This table gives the outward shift of the neighbours, defect formation energy, maximum shift of a host atom and gap between filled and empty levels for 10 point defects in crystals that contain selenium. The values come from calculations with PBEsol, done in the unnamed code.

```
crystal        crystal structure                                                                         defect  mean outward shift of neighbours (Å)  defect formation energy (eV)  max. shift of a host atom (Å)  gap between filled and empty levels (eV)
MgSn2Pb2Se5                 Imm2                              Se-on-Pb antisite (site 2 of 2), cell of 30 atoms                                 0.039                          1.96                          0.349                                     0.000
CdSn4Se5                    I4/m                           Se vacancy (next to 1 Cd and 5 Sn), cell of 29 atoms                                -0.282                          1.77                          1.644                                     0.144
Sn3Pb3Te2SeS3                 Cm                               S-on-Pb antisite (site 2 of 2), cell of 36 atoms                                 0.087                          1.73                          0.422                                     0.143
PtSe2                          –                                     Pt-on-Se antisite, sheet, cell of 36 atoms                                 0.008                          1.70                          0.036                                     1.399
Zn3Hg2Se5                    R3m                              Se-on-Hg antisite (site 2 of 2), cell of 30 atoms                                -0.007                          1.45                          1.246                                     0.492
GaCuSiSe4                    I-4                                                   Cu vacancy, cell of 34 atoms                                -0.166                          0.87                          0.204                                     0.000
Zn4TeSe2S                  I-42m                                             Se-on-S antisite, cell of 32 atoms                                 0.089                          0.31                          0.090                                     1.292
Pb8Te4Se3S                  C2/m                               S-on-Se antisite (site 1 of 2), cell of 32 atoms                                -0.058                          0.02                          0.062                                     0.426
ZnCdSeS                     Pmm2  Zn-on-Cd antisite, +0.75% biaxial strain in the (100) plane, cell of 32 atoms                                -0.152                         -0.20                          0.161                                     0.831
VSeO4                     P2_1/c                                                   Se vacancy, cell of 47 atoms                                 0.144                         -0.70                          0.300                                     0.000
```

Knowing the defect formation energy of a crystal here says little about its outward shift of the neighbours. At the top of the range in outward shift of the neighbours stands the Se vacancy in VSeO4, with 0.144 Å. At the bottom stands the Se vacancy in CdSn4Se5, with -0.282 Å.

All defects here carry no charge. The energies refer to exchange of atoms with the pure elements.